# Calculated ionisation energy and minimum direct gap for films that contain magnesium

This table holds ionisation energy and minimum direct gap for 7 films that contain magnesium. The values come from HSEsol calculations run in VASP. Before these calculations, the structures were relaxed with HSE06.

| crystal | crystal structure | film | ionisation energy (eV) | minimum direct gap (eV) |
|---|---|---|---|---|
| Sr2MgSb2(010) | Cmc2_1 | 8.8 Å | 3.394 | 1.342 |
| MgSnPbSe3(11-20) | P3m1 | 8.3 Å | 5.212 | 2.109 |
| Mg6Se5S(010) | C2/m | 17.2 Å | 5.537 | 1.992 |
| MgCN2(11-20) | P6_3/mmc | 4.9 Å | 5.755 | 4.026 |
| Mg2Zn2HgSe5(100) | I-4m2 | 8.3 Å | 6.130 | 2.208 |
| Mg2ZnCdO4(11-20) | P3m1 | 6.7 Å | 6.489 | 2.982 |
| MgS(11-20) | wurtzite | 18.1 Å | 7.196 | 4.406 |

No crystal here exceeds the minimum direct gap of MgS(11-20), which is 4.406 eV, and none falls below that of Sr2MgSb2(010), which is 1.342 eV. Crystals with a larger minimum direct gap mostly have a higher ionisation energy as well. An exception appears with MgSnPbSe3(11-20) (minimum direct gap 2.109 eV, ionisation energy 5.212 eV) and Mg6Se5S(010) (minimum direct gap 1.992 eV, ionisation energy 5.537 eV): the crystal with the larger minimum direct gap, MgSnPbSe3(11-20), has the lower ionisation energy. The 3 crystals that contain selenium have a mean minimum direct gap of 2.103 eV. The others average 3.189 eV.